**Crystals that contain magnesium: mean nearest-neighbour distance, formation energy, transverse speed of sound and Poisson's ratio from calculation**

The table lists the calculated mean nearest-neighbour distance, formation energy, transverse speed of sound and Poisson's ratio of 7 crystals that contain magnesium, obtained at the PET-OMat-S level with UPET.

| crystal | structure | mean nearest-neighbour distance (Å) | formation energy (eV/atom) | transverse speed of sound (km/s) | Poisson's ratio |
|---|---|---|---|---|---|
| MgZn2HgS4 | P3m1 | 2.4037 | −0.7677 | 2.3 | 0.33 |
| MgHgS2 | I-42d | 2.4989 | −0.7665 | 1.9 | 0.35 |
| MgZn3Se4 | P-4m2 | 2.5029 | −0.8399 | 2.3 | 0.30 |
| Mg5ZnSe5S | Pm | 2.5294 | −1.1666 | 2.3 | 0.34 |
| Mg2Cd2TeSe3 | R3m | 2.6463 | −0.8451 | 1.8 | 0.34 |
| Mg4Cd4Te5Se3 | Pm | 2.7130 | −0.7564 | 1.7 | 0.34 |
| Ac4MgHgGe2 | R-3m | 3.4215 | −0.3999 | 1.3 | 0.36 |

Crystals with a higher transverse speed of sound mostly had a lower formation energy. One exception was MgZn2HgS4 compared with Mg2Cd2TeSe3. Its transverse speed of sound was higher, at 2.3 km/s versus 1.8 km/s, but its formation energy, at −0.7677 eV/atom, was higher than the −0.8451 eV/atom of Mg2Cd2TeSe3.

The 4 crystals that contain selenium had a mean formation energy of −0.9020 eV/atom, the rest one of −0.6447 eV/atom. The formation energy ranged from −1.1666 eV/atom for Mg5ZnSe5S to −0.3999 eV/atom for Ac4MgHgGe2. These results did not reveal which crystals could be made in practice. Some of them existed only on paper.